**Table of gap between filled and empty levels and defect formation energy for hydrogen vacancies**

We calculated the gap between filled and empty levels and defect formation energy of 9 hydrogen vacancies with PBE as implemented in GPAW, and the values are collected in the table.

```
crystal	crystal structure	defect	gap between filled and empty levels (eV)	defect formation energy (eV)
ZnH2O2	–	H vacancy, sheet, cell of 34 atoms	0.14	2.686
NiH2SO5	C2/c	H vacancy, cell of 35 atoms	0.17	2.049
ZrP2H2O6	–	H vacancy, sheet, cell of 32 atoms	1.63	1.772
FeH4Cl2O2	C2/m	H vacancy, cell of 35 atoms	0.02	0.818
BaSrH4	P4/mmm	H vacancy, cell of 23 atoms	0.00	0.757
CaMgH4	P2_1/m	H vacancy (site 3 of 4), cell of 23 atoms	0.51	1.274
CaGaGeH	P3m1	H vacancy, cell of 35 atoms	0.00	0.331
InHF2	P4/mmm	H vacancy, cell of 31 atoms	0.00	0.427
BaTiTe2H2	Pmm2	H vacancy (1-fold site), +0.75% biaxial strain in the (100) plane, cell of 23 atoms	0.12	0.212
```

A tendency was seen for the defect formation energy to be higher in crystals with a larger gap between filled and empty levels. An exception was the H vacancy in BaTiTe2H2, whose gap between filled and empty levels of 0.12 eV exceeded the 0.00 eV of the H vacancy in BaSrH4, while its defect formation energy of 0.212 eV was lower than the 0.757 eV of the H vacancy in BaSrH4. Only neutral defects were considered, with energies referenced to exchange of atoms with the pure elements.